### Calculated defect formation energy, outward shift of the neighbours and maximum shift of a host atom for point defects in crystals that contain silicon

This page collects calculated values of defect formation energy, outward shift of the neighbours and maximum shift of a host atom for 12 point defects in crystals that contain silicon. All calculations were carried out in UPET 0.3.1 with PET-OMat-S.

| crystal | crystal structure | defect | defect formation energy (eV) | mean outward shift of neighbours (Å) | max. shift of a host atom (Å) |
|---|---|---|---|---|---|
| Si9Ge2C | P3m1 | Si vacancy (site 8 of 9), cell of 47 atoms | 1.693 | 0.247 | 0.50 |
| Si7Sn | P-43m | Sn-on-Si antisite (next to 4 Si), cell of 32 atoms | 0.477 | 0.183 | 0.18 |
| NbSiC2 | P3m1 | Nb vacancy (site 1 of 2), cell of 31 atoms | 3.082 | 0.149 | 0.29 |
| Si2GeN4 | P1 | Si vacancy (site 8 of 8), cell of 27 atoms | 11.445 | 0.100 | 0.25 |
| WSi2 | I4/mmm | Si-on-W antisite, cell of 27 atoms | 4.838 | 0.040 | 0.06 |
| Co3NiSi8 | Cmmm | Ni-on-Co antisite (site 1 of 2), cell of 24 atoms | 0.147 | 0.025 | 0.03 |
| VW4Si7Ge3 | Cm | Si vacancy (site 3 of 7), cell of 29 atoms | 2.165 | −0.008 | 0.12 |
| SiGe | Cm | Si-on-Ge antisite (site 1 of 6), cell of 36 atoms | 0.230 | −0.044 | 0.06 |
| PtIrSi2 | Pmc2_1 | Ir vacancy, cell of 31 atoms | 2.242 | −0.051 | 0.13 |
| CoCu2SiS4 | I-42m | Si-on-Cu antisite, cell of 32 atoms | 1.449 | −0.068 | 0.11 |
| SiGe11 | Cm | Ge vacancy (site 5 of 11), cell of 23 atoms | 2.867 | −0.139 | 0.45 |
| SiGe5 | R3 | Ge vacancy (site 5 of 6), cell of 23 atoms | 2.542 | −0.259 | 0.52 |

The outward shifts of the neighbours and maximum shifts of a host atom listed here do not follow each other in any evident way. Among the crystals listed, the Si vacancy in Si9Ge2C has the largest outward shift of the neighbours, at 0.247 Å, while the Ge vacancy in SiGe5 has the smallest, at −0.259 Å.